# Elastic constant C11, formation energy and bulk modulus across crystals that contain gold

Calculated elastic constant C11, formation energy and bulk modulus for 12 crystals that contain gold. Method: PET-MAD-S 1.6. Code: UPET 0.3.1.

| crystal | structure | C11 (GPa) | formation energy (eV/atom) | bulk modulus (GPa) |
|---|---|---|---|---|
| Cs2AuSbCl6 | P4/mmm | 62 | -1.375 | 23 |
| Ba2AuP | Heusler | 88 | -1.085 | 42 |
| ScAuSn | half-Heusler | 134 | -0.839 | 93 |
| ScGaAu | P6_3mc | 183 | -0.812 | 91 |
| LuYAuOs | F-43m | 142 | -0.567 | 108 |
| AgAuPd6Sn4 | P-3m1 | 170 | -0.394 | 117 |
| MgAl2AgAu2 | P-3m1 | 177 | -0.374 | 96 |
| Ga3In2AuSb6 | P3m1 | 77 | -0.139 | 48 |
| InAuSn2 | P-3m1 | 77 | -0.048 | 45 |
| CuAuSnSb | P3m1 | 122 | -0.041 | 84 |
| VAu3 | P4/mmm | 207 | -0.007 | 135 |
| Au5Sn | R32 | 128 | 0.005 | 109 |

Bulk modulus and elastic constant C11 tend to rise together here. There are exceptions. Compare Au5Sn and ScGaAu. Au5Sn has the higher bulk modulus, 109 GPa against 91 GPa. But its elastic constant C11 is lower, 128 GPa against 183 GPa. The 3 crystals that contain antimony average 87 GPa in elastic constant C11. The others average 145 GPa.